# Crystals of space group F222 and their formation energies

Here are 11 crystals of space group F222. The columns show formation energies. These are calculated values. The method is PBE, and the program is GPAW. The mean atomic mass is not a calculated result. It follows from the formula.

```
crystal,mean atomic mass (u),formation energy (eV/atom)
TiTaGe4,86.56,-0.32
TiAl4W,56.61,-0.11
TiWSi4,57.34,-0.42
VAlAg4O6,50.45,-1.12
HfTaSi4,78.63,-0.48
HfTiSi4,56.45,-0.50
SiGeO4,27.45,-2.08
TiVGe4,64.89,-0.29
TiNbGe4,71.88,-0.39
TiMoSi4,42.69,-0.50
HfNiSi2Ge2,73.10,-0.07
```

There is a trend here. Where the formation energy is higher, the mean atomic mass is mostly higher as well. TiAl4W and HfTaSi4 break this trend. TiAl4W has the higher formation energy of the two, −0.11 eV/atom against −0.48 eV/atom. Yet its mean atomic mass is lower: 56.61 u against 78.63 u. Averages help here. The 7 crystals that contain titanium reach a mean formation energy of −0.36 eV/atom. The rest give a mean of −0.94 eV/atom. One element moves down its group in TiVGe4 −0.29 eV/atom, TiNbGe4 −0.39 eV/atom, TiTaGe4 −0.32 eV/atom. The formation energy rises at some steps and falls at others.